**Table of outward shift of the neighbours and gap between filled and empty levels for point defects in crystals that contain selenium**

The table lists the outward shift of the neighbours and gap between filled and empty levels of 13 point defects in crystals that contain selenium. All values were calculated with r2SCAN in VASP.

```
crystal      crystal structure                                                             defect  mean outward shift of neighbours (Å)  gap between filled and empty levels (eV)
Hg2SeS                    P3m1                Hg vacancy (next to 3 S and 1 Se), cell of 35 atoms                                 -0.14                                       0.0
Pb6SeS5                   P2/m                   Se-on-S antisite (site 3 of 3), cell of 24 atoms                                  0.05                                       0.6
CdHg2Se3                  P3m1                 Hg-on-Se antisite (next to 4 Hg), cell of 24 atoms                                  0.16                                       0.1
MgCd3Se2S2                Cmm2                         Cd vacancy (site 2 of 2), cell of 31 atoms                                 -0.08                                       0.0
Na3CaYSe4                P-43m                                Ca-on-Na antisite, cell of 36 atoms                                 -0.01                                       0.0
Sn3Se2S4                     –  Se-on-Sn antisite (next to 5 S and 1 Se), sheet, cell of 27 atoms                                 -0.02                                       1.4
MgZn2Se3                  P3m1                                Zn-on-Mg antisite, cell of 24 atoms                                 -0.07                                       2.0
GeSn2Te2Se                P3m1                 Ge-on-Sn antisite (next to 6 Te), cell of 24 atoms                                 -0.06                                       0.5
Zn3Cd3Te5Se               P3m1                  Cd-on-Te antisite (site 5 of 5), cell of 36 atoms                                 -0.07                                       0.5
LaCuSeO                 P4/nmm                                Cu-on-Se antisite, cell of 32 atoms                                 -0.11                                       0.0
Zn2Cd2SeS3                P3m1                  Cd-on-Zn antisite (next to 4 S), cell of 32 atoms                                  0.14                                       1.7
Pb2TeSe                   P4mm               Pb vacancy (next to 4 Se and 2 Te), cell of 31 atoms                                  0.06                                       0.0
GeSnTeSe                   R3m                                Te-on-Sn antisite, cell of 28 atoms                                  0.24                                       0.0
```

We find no clear link between the gap between filled and empty levels and the outward shift of the neighbours here. The Te-on-Sn antisite in GeSnTeSe has the largest outward shift of the neighbours in the table, 0.24 Å. The Hg vacancy in Hg2SeS has the smallest, -0.14 Å.